Below you will find 9 crystals that contain hydrogen. Their band gaps were calculated with r2SCAN, and Quantum ESPRESSO 7.5 was the program used. Before these calculations, the crystal structures had been relaxed with PBE+D3(BJ). Strictly speaking, the mean atomic mass is not a result of these calculations but a value that follows from the formula.

<table>
<tr><th>crystal</th><th>structure</th><th>mean atomic mass (u)</th><th>band gap (eV)</th></tr>
<tr><td>LiH2N</td><td>P4_2/ncm</td><td>5.7</td><td>4.0</td></tr>
<tr><td>H2O</td><td>C222_1</td><td>6.0</td><td>5.6</td></tr>
<tr><td>HC</td><td>P-3m1</td><td>6.5</td><td>4.0</td></tr>
<tr><td>LiHO</td><td>Cmcm</td><td>8.0</td><td>4.3</td></tr>
<tr><td>NaH2N</td><td>P4_2/ncm</td><td>9.8</td><td>3.0</td></tr>
<tr><td>KH2N</td><td>P4_2/ncm</td><td>13.8</td><td>3.0</td></tr>
<tr><td>TaNbH2S6</td><td>R3</td><td>46.8</td><td>0.0</td></tr>
<tr><td>Rb5PH2</td><td>P4/mmm</td><td>57.5</td><td>0.5</td></tr>
<tr><td>SrHI</td><td>P4/nmm</td><td>71.8</td><td>3.8</td></tr>
</table>

Next, compare band gap and mean atomic mass. In this table, a larger band gap usually goes along with a lower mean atomic mass. Not every pair follows it. Compare SrHI and TaNbH2S6: the band gap of SrHI is 3.8 eV, that of TaNbH2S6 is 0.0 eV, but for the mean atomic mass we find 71.8 u for SrHI and 46.8 u for TaNbH2S6, so the mean atomic mass of SrHI is higher. Among these crystals, H2O has the largest band gap (5.6 eV). The smallest value, 0.0 eV, is found for TaNbH2S6.